Let's start with the table. It has 10 point defects in crystals that contain arsenic, and the maximum gap near the Fermi level and change in volume per atom for each come from calculations with r2SCAN+rVV10 in the unnamed code.

```
crystal,crystal structure,defect,max. gap near the Fermi level (eV),change in volume (%)
MgGeAs2,I-42d,"Cu-doped, cell of 40 atoms",1.08,-0.520
BeSnAs2,I-42d,25% In,0.88,-0.291
Ga2In6As7P,Pm,"Zn-doped, cell of 32 atoms",0.40,-0.274
GaAlAs2,Pmn2_1,"S-doped, cell of 32 atoms",1.50,-0.164
Sn2AsPCl2,Pm,12.5% S,1.69,0.258
As2S3,C2/m,8.33% Sn,0.88,0.633
InAs,zinc blende,"Se-doped, cell of 32 atoms",0.58,0.872
ZnGa2SiAs4,I-42m,"In-doped, cell of 40 atoms",1.31,1.152
Al5GaAs3P3,P3m1,"Pb-doped, cell of 48 atoms",0.76,1.438
Cu3AsS4,Pmn2_1,"Br-doped, cell of 32 atoms",1.10,2.281
```

Among these crystals, Sn2AsPCl2 with 12.5% S has the largest maximum gap near the Fermi level, 1.69 eV, while Zn-doped Ga2In6As7P has the smallest, 0.40 eV. Maximum gap near the Fermi level and change in volume per atom don't seem to be connected in any clear way for these crystals. If you look at Cu-doped MgGeAs2 and Br-doped Cu3AsS4, the maximum gap near the Fermi level is close, 1.08 eV versus 1.10 eV, but the change in volume per atom is -0.520 % versus 2.281 %, which is a clear difference.